## Computed formation energy and volume per atom for a set of crystals of space group Pm that contain carbon

This table lists 9 crystals of space group Pm that contain carbon together with their formation energy and volume per atom, each computed with PBE as implemented in Quantum ESPRESSO. Calculations of this sort leave open whether every crystal here can be made, and some remain purely theoretical.

| crystal | formation energy (eV/atom) | volume per atom (Å³) |
|---|---|---|
| Hf2CN | -1.423 | 12.18 |
| TaNb2CN2 | -0.893 | 11.77 |
| Ti2Nb2CN | -0.885 | 13.32 |
| Ti2V2CN | -0.879 | 11.71 |
| Ta2Nb4C3N3 | -0.718 | 11.23 |
| Ta2WCN2 | -0.648 | 11.45 |
| TiTaVWC2 | -0.527 | 12.58 |
| Si3GeC2 | 0.197 | 13.51 |
| GeSn2C3N8 | 0.770 | 10.25 |

For the crystals listed, knowledge of the volume per atom gives little indication of the formation energy. The volume per atom is largest for Si3GeC2, at 13.51 Å³, and smallest for GeSn2C3N8, at 10.25 Å³.